# A table of crystals that contain tin with their formation energy, mean nearest-neighbour distance and density

Below are the formation energy, mean nearest-neighbour distance and density of 8 crystals that contain tin. We calculated them with PET-OMat-S, using UPET. One column is different: the mean atomic mass is taken from the formula, not from the calculations.

\begin{tabular}{lrrrr}
\hline
crystal & mean atomic mass (u) & formation energy (eV/atom) & mean nearest-neighbour distance (Å) & density (g/cm³) \\
\hline
Si4Sn (R3m) & 46.21 & 0.126 & 2.4091 & 3.31 \\
SiGe2Sn (P31m) & 73.01 & 0.085 & 2.4860 & 4.67 \\
SiGe2Sn3N8 (Pm) & 45.82 & -0.030 & 1.8773 & 5.26 \\
GeSnTe2 (P4/mmm) & 111.63 & -0.160 & 3.1071 & 6.17 \\
PbSnS2 (Pmmm) & 97.51 & -0.485 & 2.9387 & 6.22 \\
MnCu4Sn (R3m) & 71.31 & 0.050 & 2.6065 & 8.30 \\
LuMn6Sn6 (P6/mmm) & 93.60 & -0.148 & 2.7643 & 8.75 \\
Ni3Ag3Sn2 (R3m) & 92.14 & 0.125 & 2.6521 & 9.50 \\
\hline
\end{tabular}

Si4Sn has the highest formation energy in the table, at 0.126 eV/atom. PbSnS2 has the lowest formation energy, at −0.485 eV/atom. On the whole, a crystal with a higher formation energy has a smaller mean nearest-neighbour distance. This is a tendency, not a law. Ni3Ag3Sn2 is an exception. Its formation energy is higher than that of SiGe2Sn3N8 (0.125 eV/atom against −0.030 eV/atom). Yet its mean nearest-neighbour distance is larger: 2.6521 Å against 1.8773 Å. Split the table in two. The 3 crystals that contain silicon have a mean formation energy of 0.060 eV/atom. The others have a mean of −0.124 eV/atom.